**Crystals that contain gallium: mean nearest-neighbour distance and density**

We ran MS1 calculations in VASP for 7 crystals that contain gallium and report their mean nearest-neighbour distance and density in the following table. The column with the mean atomic mass needs no calculation, since the formula fixes it.

| crystal | structure | mean nearest-neighbour distance (Å) | mean atomic mass (u) | density (g/cm³) |
|---|---|---|---|---|
| SrGa2Ag3 | P6/mmm | 2.81 | 91.78 | 7.4 |
| Hf3Ga2 | P4/mbm | 2.67 | 134.98 | 11.9 |
| Ga2Ru | Fddd | 2.55 | 80.17 | 9.6 |
| Ga3SbAs2 | I-4m2 | 2.51 | 80.13 | 5.3 |
| AlGa3Te2S4 | Cm | 2.35 | 61.96 | 3.9 |
| AlGaTeS2 | Cc | 2.35 | 57.69 | 3.6 |
| GdGa3O6 | C2/m | 1.90 | 46.24 | 6.1 |

The mean atomic mass and the density broadly follow each other in this table: where one is higher, the other is mostly higher. An example that does not fit is AlGa3Te2S4, whose mean atomic mass (61.96 u) is higher than that of GdGa3O6 (46.24 u), although its density (3.9 g/cm³) is lower than that of GdGa3O6 (6.1 g/cm³). AlGa3Te2S4 ends up less dense than GdGa3O6 despite its heavier atoms. Each atom of AlGa3Te2S4 occupies 26.5 Å³, against 12.6 Å³ for GdGa3O6, and because density is mean atomic mass over volume per atom, that difference in volume decides the comparison.